For 9 crystals of space group P2 I computed the longitudinal speed of sound and formation energy with SevenNet-0. The calculations were carried out in SevenNet 0.13.0, and the table summarizes the results.

```
crystal     longitudinal speed of sound (km/s)  formation energy (eV/atom)
LuScNb2O8                                 5.96                     −3.0990
YScNb2O8                                  6.10                     −3.0726
ZrHfGe2O8                                 6.01                     −2.4911
TaNbIn2O8                                 5.80                     −2.3020
HfSiGeSnO8                                6.92                     −2.2697
AlGaCdS4                                  4.26                     −0.8387
HfTiNb2Si8                                6.20                     −0.5573
HfTiMo2Si8                                6.33                     −0.5376
NiCu2Ag                                   4.32                      0.1577
```

Knowing the longitudinal speed of sound of a crystal here gives no clear indication of its formation energy. Of the crystals in the table, 4 contain hafnium. Their longitudinal speed of sound averages 6.37 km/s, against 5.29 km/s for all others.

These calculations leave open whether each crystal can be made. Some of the structures exist only on paper.